**Density and lattice parameter a calculated for crystals of space group F-43m that contain thallium**

The density and lattice parameter a of 9 crystals of space group F-43m that contain thallium, calculated at the r2SCAN level with the unnamed plane-wave code, are listed in the table.

```
crystal,density (g/cm³),a (Å)
Mg2InTl,6.15,7.351
Mg2TlCd,6.46,7.215
Mg2GaTl,5.93,7.122
Mg2AlTl,5.20,7.096
Mg2ZnTl,6.20,6.985
MgZrTlAg,8.56,6.924
MgScTlAg,7.70,6.905
MgHfTlAg,10.47,6.889
MgTiTlAg,8.33,6.742
```

In most cases, the lattice parameter a is smaller where the density is higher. One counterexample is found in Mg2InTl, whose density is higher than that of Mg2AlTl (6.15 g/cm³ against 5.20 g/cm³) while its lattice parameter a is larger (7.351 Å against 7.096 Å). The upper end of the density range is occupied by MgHfTlAg (10.47 g/cm³) and the lower end by Mg2AlTl (5.20 g/cm³).